Results for crystals with the wurtzite structure: band gaps

For 8 crystals with the wurtzite structure, the table gives the band gaps calculated with PBE+D3(BJ) in VASP. Relaxation of the structures had been done with PBEsol in advance. Unlike the other columns, the mean atomic mass comes directly from the formula.

| crystal | band gap (eV) | mean atomic mass (u) |
|---|---|---|
| AlN | 4.185 | 20.49 |
| AlP | 1.941 | 28.98 |
| GaP | 1.387 | 50.35 |
| ZnTe | 1.365 | 96.49 |
| SnC | 1.021 | 65.36 |
| CuCl | 0.695 | 49.50 |
| GaAs | 0.387 | 72.32 |
| InAs | 0.000 | 94.87 |

In most cases, the crystals whose band gap is larger have a lower mean atomic mass. Not every pair follows this. For ZnTe, the band gap is larger than for CuCl (1.365 eV against 0.695 eV), but the mean atomic mass is higher (96.49 u against 49.50 u).